### Calculated density of states near the Fermi level and substitution energy of point defects in crystals that contain carbon

For each of 11 point defects in crystals that contain carbon, the table shows the density of states near the Fermi level and substitution energy. These figures were computed with r2SCAN, using GPAW.

<table>
<tr><th>crystal</th><th>crystal structure</th><th>defect</th><th>DOS within 0.4 eV of the Fermi level (states/eV per atom)</th><th>substitution energy (eV)</th></tr>
<tr><td>Si4GeC3</td><td>Amm2</td><td>As-doped, cell of 32 atoms</td><td>0.1</td><td>−0.71</td></tr>
<tr><td>SiGe2C</td><td>P-4m2</td><td>Al-doped, cell of 32 atoms</td><td>0.1</td><td>−0.54</td></tr>
<tr><td>Si4GeC</td><td>P3m1</td><td>Sb-doped, cell of 24 atoms</td><td>0.1</td><td>0.67</td></tr>
<tr><td>Si4GeSn2C5</td><td>Pm</td><td>Bi-doped, cell of 24 atoms</td><td>0.1</td><td>0.86</td></tr>
<tr><td>Si7C</td><td>R3</td><td>Al-doped, cell of 32 atoms</td><td>0.1</td><td>−0.30</td></tr>
<tr><td>Ge2PbC3</td><td>P3m1</td><td>Sn-doped, cell of 24 atoms</td><td>0.1</td><td>0.37</td></tr>
<tr><td>HfTiC2</td><td>R-3m</td><td>N-doped, cell of 28 atoms</td><td>0.1</td><td>−2.19</td></tr>
<tr><td>HfTa2C3</td><td>Immm</td><td>V-doped, cell of 30 atoms</td><td>0.3</td><td>0.83</td></tr>
<tr><td>Zr6CN5</td><td>P2/m</td><td>P-doped, cell of 24 atoms</td><td>0.3</td><td>2.94</td></tr>
<tr><td>NbC</td><td>rock salt</td><td>Mo-doped, cell of 32 atoms</td><td>0.4</td><td>1.53</td></tr>
<tr><td>TiMoCN</td><td>P3m1</td><td>Si-doped, cell of 32 atoms</td><td>0.5</td><td>2.28</td></tr>
</table>

The substitution energy is highest for P-doped Zr6CN5, at 2.94 eV, and lowest for N-doped HfTiC2, at −2.19 eV. As a rule here, the density of states near the Fermi level is higher in crystals whose substitution energy is higher. Not every crystal fits. P-doped Zr6CN5 has the higher substitution energy (2.94 eV, against 1.53 eV for Mo-doped NbC) but the lower density of states near the Fermi level (0.3 states/eV per atom, against 0.4 states/eV per atom).